# Maximum shift of a host atom, defect formation energy and outward shift of the neighbours across point defects in crystals that contain palladium

We calculate the maximum shift of a host atom, defect formation energy and outward shift of the neighbours of 7 point defects in crystals that contain palladium with r2SCAN+D3(BJ)-ATM in the unnamed code and collect the values in the table below.

| crystal | crystal structure | defect | max. shift of a host atom (Å) | defect formation energy (eV) | mean outward shift of neighbours (Å) |
|---|---|---|---|---|---|
| PdPt | P4/mmm | Pt-on-Pd antisite, cell of 32 atoms | 0.0 | -0.050 | 0.002 |
| ScPd6Sb | P4/mmm | Sc vacancy, cell of 31 atoms | 0.0 | 4.459 | -0.011 |
| CuPd2Sn | P4/mmm | Cu vacancy, cell of 31 atoms | 0.1 | 0.376 | -0.012 |
| Pd5GeSn | P4/mmm | Pd vacancy (12-fold site), cell of 27 atoms | 0.0 | 1.277 | -0.029 |
| Cu2AuPd6Sn3 | Pmmm | Cu-on-Sn antisite (next to 2 Au, 2 Cu and 8 Pd), cell of 24 atoms | 0.2 | 0.591 | -0.046 |
| Cu4Pd | I4/m | Pd vacancy, cell of 29 atoms | 0.1 | 1.601 | -0.061 |
| YPdBi | half-Heusler | Y-on-Bi antisite, cell of 24 atoms | 0.1 | 2.987 | -0.087 |

A larger outward shift of the neighbours tends to go with a smaller maximum shift of a host atom. The Cu-on-Sn antisite in Cu2AuPd6Sn3 breaks the pattern relative to the Y-on-Bi antisite in YPdBi. Its outward shift of the neighbours is larger (-0.046 Å against -0.087 Å), and still its maximum shift of a host atom is larger (0.2 Å against 0.1 Å).